Results for crystals of space group R-3c that contain fluorine: density and lattice parameter a

The table gives density and lattice parameter a for 7 crystals of space group R-3c that contain fluorine, calculated with PET-MAD-S 1.6 in UPET. The column of mean atomic mass needs no calculation, only the formula.

| crystal | density (g/cm³) | mean atomic mass (u) | a (Å) |
|---|---|---|---|
| IrF3 | 8.566 | 62.3 | 4.89 |
| CsSrF3 | 4.282 | 55.5 | 6.75 |
| InF3 | 4.929 | 43.0 | 5.22 |
| RhF3 | 5.658 | 40.0 | 4.88 |
| GaF3 | 4.596 | 31.7 | 4.91 |
| ScF3 | 2.599 | 25.5 | 5.69 |
| Na2F3 | 2.518 | 20.6 | 5.97 |

On the whole, the density is lower where the lattice parameter a is larger. IrF3 goes against this. Its lattice parameter a is larger than that of RhF3 (4.89 Å against 4.88 Å), yet its density is higher (8.566 g/cm³ against 5.658 g/cm³). CsSrF3 has the largest lattice parameter a in the table, at 6.75 Å, and RhF3 the smallest, at 4.88 Å.